Point defects in crystals that contain sulfur: maximum gap near the Fermi level, change in volume per atom and distance to the site's neighbours

A table of 10 point defects in crystals that contain sulfur is given below, with the maximum gap near the Fermi level, change in volume per atom and distance to the site's neighbours of each. These quantities were computed with PBE, and Quantum ESPRESSO was used for the calculations.

```
crystal     crystal structure                      defect  max. gap near the Fermi level (eV)  change in volume (%)  mean distance to neighbours (Å)
CdS                       R3m                     4.76% N                                0.81                  −2.1                            2.216
LaCuSO                 P4/nmm                    12.5% As                                1.50                   1.3                            2.441
Be3HgS4                    Cm                    8.33% Ga                                1.25                   3.1                            2.452
ZnS                    P6_3mc                      25% Ga                                0.92                   6.0                            2.491
Cd2TeS                  P-4m2   P-doped, cell of 32 atoms                                0.43                  −0.2                            2.539
MgCd5Te3S3                 Pm                      20% Al                                0.67                   0.1                            2.608
SnS2                    Fd-3m  In-doped, cell of 24 atoms                                1.09                   0.3                            2.654
Zn4TeS3                 P-43m   I-doped, cell of 32 atoms                                1.05                   1.1                            2.805
NaLi4Ag3S4              P-43m                    12.5% Pb                                0.95                   7.5                            2.851
SrS                 rock salt   N-doped, cell of 32 atoms                                1.96                  −1.8                            2.882
```

The largest maximum gap near the Fermi level in the table is found for N-doped SrS (1.96 eV), and the smallest maximum gap near the Fermi level for P-doped Cd2TeS (0.43 eV). A clear link between maximum gap near the Fermi level and distance to the site's neighbours is not apparent in this set of crystals. The 3 crystals that contain cadmium have a mean maximum gap near the Fermi level of 0.64 eV. For the others, a mean of 1.25 eV is found.